## A look at Debye temperature, volume per atom and bulk modulus in crystals that contain calcium

The table below gathers 15 crystals that contain calcium and gives their Debye temperature, volume per atom and bulk modulus, all calculated with MACE-MPA-0 in MACE.

```
crystal,structure,elastic Debye temperature (K),volume per atom (Å³),bulk modulus (GPa)
CaMg5W2O12,P-1,529.76,11.39,129.9
CaMg2WO6,P2_1/c,517.77,12.00,119.6
BaCa3O4,C2/m,462.85,16.14,82.4
BaCaRu2O6,Fm-3m,432.50,12.82,168.3
CaSO3,Pnma,429.09,14.29,61.8
Ca2ScNbO6,Pmm2,425.61,13.92,83.3
Ca3SnO,Pm-3m,401.95,23.09,60.8
CaNi3C,Pm-3m,373.91,12.36,147.6
CaCd3C4O12,P-1,370.97,12.53,78.6
SrCaPt6O8,Pm-3,323.85,12.70,181.9
CaTiTeO2,P4/mmm,322.68,18.27,78.0
Sr2CaSe3,P-3m1,281.18,29.68,44.8
Ca3Li3CdPb,R-3m,183.54,28.02,22.1
CaY2Se4,spinel,147.94,31.39,43.1
CaZnTeSe,P3m1,144.14,33.23,34.7
```

- There is a general trend linking the two properties. Crystals whose volume per atom is larger mostly have a bulk modulus that is lower.
- The comparison between BaCaRu2O6 and CaMg2WO6 breaks the pattern. The volume per atom is 12.82 Å³ for BaCaRu2O6 and 12.00 Å³ for CaMg2WO6, but the bulk modulus of BaCaRu2O6, 168.3 GPa, is higher than the 119.6 GPa found for CaMg2WO6.
- Another counterexample comes from SrCaPt6O8 and CaMg5W2O12. Although SrCaPt6O8 has a larger volume per atom (12.70 Å³ versus 11.39 Å³), its bulk modulus is higher than that of CaMg5W2O12, at 181.9 GPa against 129.9 GPa.